### Density of states near the Fermi level and change in volume per atom in a set of palladium-doped crystals

This table covers density of states near the Fermi level and change in volume per atom for 11 palladium-doped crystals. The numbers come from calculations. They were run in the unnamed plane-wave code with PBEsol.

| crystal | crystal structure | defect | DOS within 0.4 eV of the Fermi level (states/eV per atom) | change in volume (%) |
|---|---|---|---|---|
| MnCoGe2 | P6/mmm | Pd-doped, cell of 36 atoms | 0.628 | 1.6 |
| TiPt3 | P6_3/mmc | Pd-doped, cell of 32 atoms | 0.540 | −0.1 |
| MoN | P6_3mc | Pd-doped, cell of 32 atoms | 0.422 | 0.9 |
| Co | hcp | Pd-doped, cell of 36 atoms | 0.951 | 1.4 |
| PtSi | Pnma | Pd-doped, cell of 32 atoms | 0.249 | −0.1 |
| WSi2 | I4/mmm | Pd-doped, cell of 27 atoms | 0.175 | 0.8 |
| HfN | rock salt | Pd-doped, cell of 32 atoms | 0.289 | 1.0 |
| FeNi | P4/mmm | Pd-doped, cell of 32 atoms | 0.819 | 1.5 |
| AlPt3 | Cu3Au type | Pd-doped, cell of 32 atoms | 0.602 | −0.1 |
| TiCo2 | cubic Laves | Pd-doped, cell of 24 atoms | 1.399 | 2.2 |
| CoPtSi2 | Pmn2_1 | Pd-doped, cell of 32 atoms | 0.262 | −0.2 |

Compare the change in volume per atom with the density of states near the Fermi level. Crystals with a larger change in volume per atom mostly have a higher density of states near the Fermi level too. This is a tendency, not a rule. Not every pair fits. Pd-doped HfN has the larger change in volume per atom, 1.0 % compared with −0.1 % for Pd-doped AlPt3. Its density of states near the Fermi level, 0.289 states/eV per atom, is lower than the 0.602 states/eV per atom of Pd-doped AlPt3. Pd-doped TiCo2 has the largest change in volume per atom in the table, at 2.2 %. Pd-doped CoPtSi2 has the smallest, at −0.2 %.